Calculated with revPBE+D4 in VASP 6.6.1, the volume per atom and density of 10 crystals that contain carbon are collected in the table below. The column for mean atomic mass is derived from the formula alone.

\begin{tabular}{lrrrr}
\hline
crystal & structure & volume per atom (Å³) & mean atomic mass (u) & density (g/cm³) \\
\hline
SiC & zinc blende & 10.2 & 20 & 3.28 \\
SiC & wurtzite & 10.2 & 20 & 3.27 \\
WC & WC type & 10.3 & 98 & 15.79 \\
TiC & rock salt & 9.9 & 30 & 5.02 \\
WC & rock salt & 10.2 & 98 & 15.86 \\
HfC & rock salt & 12.3 & 95 & 12.82 \\
CO2 & I-42d & 7.7 & 15 & 3.18 \\
WC & Cmmm & 11.3 & 98 & 14.37 \\
TiC & WC type & 10.6 & 30 & 4.71 \\
SiC & P6\_3mc & 10.2 & 20 & 3.28 \\
\hline
\end{tabular}

Mean atomic mass and density tend to rise together here: a higher density mostly comes with a higher mean atomic mass. The 3 crystals that contain tungsten have a mean density of 15.34 g/cm³, the others one of 5.08 g/cm³. The highest density in the table belongs to WC (rock salt) (15.86 g/cm³), the lowest to CO2 (3.18 g/cm³).